Calculations with rev-vdW-DF2, performed in VASP 6.6.1, provide the lattice parameter a, formation energy and density of states near the Fermi level of 7 crystals of space group Pm-3m, which are shown in the table. The mean atomic mass is not a result of the calculations. It follows directly from the chemical formula.

```
crystal  a (Å)  mean atomic mass (u)  formation energy (eV/atom)  DOS within 0.2 eV of the Fermi level (states/eV per atom)
Zr3VC4   4.583                    47                     −0.7186                                                       0.36
Ta3AlC   4.274                   116                     −0.1212                                                       1.36
Ta3VC4   4.407                    80                     −0.6165                                                       0.44
Nb3VC4   4.428                    47                     −0.5043                                                       0.47
Ti3VC4   4.274                    30                     −0.8336                                                       0.31
Hf3VC4   4.532                    79                     −0.8116                                                       0.34
Ti3AlC   4.162                    37                     −0.6375                                                       0.60
```

The highest density of states near the Fermi level in the table belongs to Ta3AlC (1.36 states/eV per atom), while Ti3VC4 has the lowest (0.31 states/eV per atom). A higher formation energy usually goes together with a higher density of states near the Fermi level in this table. Not every pair follows this rule. With −0.6165 eV/atom against −0.6375 eV/atom, Ta3VC4 has a higher formation energy than Ti3AlC, but its density of states near the Fermi level is lower: 0.44 states/eV per atom compared with 0.60 states/eV per atom. The series Ti3VC4 0.31 states/eV per atom, Zr3VC4 0.36 states/eV per atom, Hf3VC4 0.34 states/eV per atom differs only in one element, taken from successive rows of the same group, and its density of states near the Fermi level changes direction along the way.